**Values of mean nearest-neighbour distance and formation energy for crystals of space group F-43m**

Calculations with PBEsol, performed in VASP, provide the mean nearest-neighbour distance and formation energy of the 14 crystals of space group F-43m shown below. No calculation is involved in the mean atomic mass, which is obtained from the formula of each crystal.

```
crystal    mean atomic mass (u)  mean nearest-neighbour distance (Å)  formation energy (eV/atom)
TbLuCr4                      90                                 2.67                       0.311
BaAlAgH6                     31                                 1.93                      −0.187
CeZrNi4                      78                                 2.60                      −0.345
Li2GaIr                      69                                 2.56                      −0.397
CaLiAlAu                     68                                 2.87                      −0.407
TiAlNi4                      52                                 2.46                      −0.432
ScHfNi4                      76                                 2.55                      −0.517
Cr4FeCuS8                    42                                 2.26                      −0.663
InMo4S8                      58                                 2.37                      −0.817
HgSO4                        49                                 1.59                      −0.949
Hf5GeN8                      77                                 2.04                      −1.493
BaSrVGaO6                    44                                 2.07                      −2.610
MgTi4NiO8                    29                                 1.97                      −2.709
KBaHfNbO6                    54                                 2.18                      −3.092
```

There is a general tendency for the mean nearest-neighbour distance to be larger when the mean atomic mass is higher. Compared with TiAlNi4, Hf5GeN8 has a higher mean atomic mass (77 u versus 52 u) but a smaller mean nearest-neighbour distance (2.04 Å versus 2.46 Å), contrary to the general pattern. The largest mean nearest-neighbour distance belongs to CaLiAlAu (2.87 Å), the smallest to HgSO4 (1.59 Å). With almost equal mean atomic mass values of 78 u and 77 u, CeZrNi4 and Hf5GeN8 nevertheless show distinctly different mean nearest-neighbour distance values, 2.60 Å and 2.04 Å.